## Maximum zone-centre phonon frequency without LO shift, minimum direct gap and density of crystals of three elements

Calculations with LDA in SIESTA were carried out for 13 crystals of three elements. The table lists the resulting maximum zone-centre phonon frequency without LO shift, minimum direct gap and density. The mean atomic mass was not a result of the calculations. It followed from the chemical formula.

| crystal | structure | max. phonon at Γ, no LO shift (cm⁻¹) | mean atomic mass (u) | minimum direct gap (eV) | density (g/cm³) |
|---|---|---|---|---|---|
| GePN3 | Amm2 | 1101.6 | 29.12 | 0.828 | 4.1 |
| TaBO4 | I4_1/amd | 1026.7 | 42.63 | 3.586 | 8.2 |
| YNbO4 | Cmmm | 807.1 | 40.97 | 2.336 | 5.3 |
| GeSnO4 | Cmmm | 788.1 | 42.56 | 0.651 | 6.6 |
| LiTaO2 | P6_3/mmc | 706.6 | 54.97 | 1.932 | 10.0 |
| GaAlN2 | P-4m2 | 705.2 | 31.18 | 3.211 | 4.8 |
| Ba2SnO4 | I4/mmm | 646.5 | 65.34 | 2.959 | 6.8 |
| MgSn3O4 | Pmm2 | 616.0 | 55.55 | 1.759 | 5.5 |
| MgIn2O4 | spinel | 587.9 | 45.42 | 1.935 | 6.0 |
| Al4Se3S | P3m1 | 478.0 | 47.11 | 2.164 | 3.3 |
| TaAu3S4 | P-43m | 377.0 | 112.51 | 1.391 | 7.6 |
| Y2Mg3As4 | P-43m | 321.9 | 61.16 | 1.634 | 3.6 |
| Zn2CdTe3 | I-4m2 | 203.3 | 104.33 | 1.129 | 6.1 |

Crystals with a higher maximum zone-centre phonon frequency without LO shift generally had a lower mean atomic mass. Against the tendency, TaBO4 shows a higher maximum zone-centre phonon frequency without LO shift than GaAlN2 (1026.7 cm⁻¹ vs. 705.2 cm⁻¹), while its mean atomic mass is higher (42.63 u vs. 31.18 u). The maximum zone-centre phonon frequency without LO shift ranged from 203.3 cm⁻¹ for Zn2CdTe3 to 1101.6 cm⁻¹ for GePN3.